Table of minimum optical phonon frequency and mean nearest-neighbour distance for crystals of three elements

Using the unnamed code with PBEsol, we calculated the minimum optical phonon frequency and mean nearest-neighbour distance of 8 crystals of three elements. Here are the numbers.

| crystal | min. optical phonon at Γ (cm⁻¹) | mean nearest-neighbour distance (Å) |
|---|---|---|
| HfCdO3 (R-3) | 102.38 | 2.077 |
| ScInN2 (Pmn2_1) | 97.35 | 2.102 |
| ThAlRh (P-62m) | 81.76 | 2.781 |
| ThGa2Ru2 (I4/mmm) | 63.54 | 2.595 |
| ScGaN2 (Pmmn) | 55.46 | 2.129 |
| In2SiF6 (Fm-3m) | 38.77 | 1.994 |
| Zr4As4C (I4/mmm) | -70.19 | 2.504 |
| ZrMoN2 (P4/nmm) | -177.95 | 2.172 |

For the minimum optical phonon frequency, the range runs from -177.95 cm⁻¹ for ZrMoN2 up to 102.38 cm⁻¹ for HfCdO3. Comparing the minimum optical phonon frequency with the mean nearest-neighbour distance across the table shows no clear pattern. In the phonon table, negative frequencies stand for imaginary ones, which means the structure is not stable in this form.